# Table of calculated density of states near the Fermi level and defect formation energy: point defects in crystals that contain platinum

This table gives calculated values, not measured ones: the density of states near the Fermi level and defect formation energy of 9 point defects in crystals that contain platinum, obtained with PBE+D3(BJ) in VASP 6.6.1.

| crystal | crystal structure | defect | DOS within 0.4 eV of the Fermi level (states/eV per atom) | defect formation energy (eV) |
|---|---|---|---|---|
| PtTe2 | CdI2 type | Pt interstitial, cell of 28 atoms | 0.4 | 2.472 |
| PtIrO4 | P-3m1 | O vacancy (next to 3 Pt), cell of 23 atoms | 0.4 | 2.258 |
| TiPtSe4 | P-3m1 | Ti vacancy, cell of 35 atoms | 0.4 | 5.344 |
| TiPtTe2Se2 | Pm | Se vacancy (next to 1 Pt and 2 Ti), cell of 23 atoms | 0.4 | 2.483 |
| TiPt2Se6 | P-3m1 | Se vacancy (site 1 of 3), cell of 35 atoms | 0.3 | 2.030 |
| PtTeSe | P3m1 | F interstitial, cell of 28 atoms | 0.3 | -0.480 |
| PtSe2 | CdI2 type | F interstitial, cell of 28 atoms | 0.2 | 0.046 |
| Pt5Se8S2 | P-3m1 | Pt-on-Se antisite (site 2 of 4), cell of 45 atoms | 0.2 | 0.902 |
| Pt3Se4S2 | P-3m1 | Pt-on-Se antisite (site 2 of 2), cell of 36 atoms | 0.2 | 0.989 |

The F interstitial in PtTeSe marks the lower end of the defect formation energy values with -0.480 eV, and the Ti vacancy in TiPtSe4 the upper end with 5.344 eV. The table shows a tendency for the density of states near the Fermi level to increase along with the defect formation energy. The Pt-on-Se antisite in Pt3Se4S2 departs from this tendency: its defect formation energy is higher than that of the F interstitial in PtTeSe (0.989 eV against -0.480 eV), yet its density of states near the Fermi level is lower (0.2 states/eV per atom against 0.3 states/eV per atom). Among the 3 crystals that contain titanium, the mean defect formation energy is 3.286 eV, against 1.031 eV for all other entries.